The values in the table are not measured but calculated: formation energy and mean nearest-neighbour distance for 10 crystals that contain cobalt, obtained with PBEsol in VASP 6.6.1. The mean atomic mass is taken from the formula, not computed in the calculations.

```
crystal,mean atomic mass (u),formation energy (eV/atom),mean nearest-neighbour distance (Å)
NbCoIrRu (Pmmm),111.28,-0.3403,2.660
CoCu2Pd3Sn6 (P-3m1),101.46,-0.3096,2.615
MnFeCo2Pd4 (Pmm2),81.79,-0.0480,2.554
TiAlCoCu (Pmmm),49.33,-0.3426,2.496
Al4Co2NiIr (Pmm2),59.59,-0.6966,2.459
Co2NiGe (Heusler),62.30,-0.1457,2.420
CoS (NiAs type),45.50,-0.4248,2.285
NaCoF3 (Cmcm),27.78,-2.0876,2.075
CoNiB2 (Pmn2_1),34.81,-0.3941,1.943
Li3Co2AuO6 (C2/m),35.97,-1.2761,1.919
```

- The mean nearest-neighbour distance ranges from 1.919 Å for Li3Co2AuO6 up to 2.660 Å for NbCoIrRu.
- As a rule, the mean atomic mass and the mean nearest-neighbour distance rise together here, although the rule need not hold for every pair.
- A case that runs against it is Co2NiGe, whose mean atomic mass of 62.30 u exceeds the 49.33 u of TiAlCoCu, while its mean nearest-neighbour distance of 2.420 Å is smaller than the value for TiAlCoCu, 2.496 Å.